Computed band gap and mean nearest-neighbour distance for a set of crystals that contain yttrium

The following table gives calculated values for the band gap and mean nearest-neighbour distance of 10 crystals that contain yttrium. The calculations were carried out in CP2K 2026.2 with PBE. The mean atomic mass given in the table is not a result of the calculations. It follows directly from the chemical formula.

| crystal | structure | band gap (eV) | mean atomic mass (u) | mean nearest-neighbour distance (Å) |
|---|---|---|---|---|
| Lu3YMg2 | C2 | 0.00 | 110.40 | 3.36 |
| YAl3 | Cu3Au type | 0.00 | 42.46 | 3.01 |
| YSbSe3 | Immm | 0.00 | 89.52 | 2.83 |
| Y2Te2O | P-6m2 | 0.56 | 89.80 | 2.74 |
| YCuAs2 | P4/nmm | 0.00 | 75.57 | 2.70 |
| K2Y2S3O | Pm | 2.36 | 46.02 | 2.66 |
| YAuTeO | P3m1 | 0.00 | 107.37 | 2.43 |
| LiYSeO | P3m1 | 1.45 | 47.70 | 2.19 |
| Y2ZnO4 | R3m | 2.31 | 43.88 | 2.12 |
| YTaSi2O8 | I-4m2 | 3.29 | 37.83 | 1.73 |

A similar mean nearest-neighbour distance does not imply a similar band gap, as YCuAs2 (2.70 Å, 0.00 eV) and K2Y2S3O (2.66 Å, 2.36 eV) show. Broadly speaking, the band gap decreases as the mean nearest-neighbour distance increases in this set, so that a larger mean nearest-neighbour distance generally means a smaller band gap.

The trend does not hold for Y2Te2O and YAuTeO. Although the mean nearest-neighbour distance of Y2Te2O is larger (2.74 Å compared with 2.43 Å), its band gap of 0.56 eV is larger than the 0.00 eV of YAuTeO. It is useful to divide the table into two groups. For the 6 crystals that contain oxygen, the mean band gap is 1.66 eV. For the other crystals it is 0.00 eV. One should keep in mind that PBE usually underestimates band gaps compared with measurement.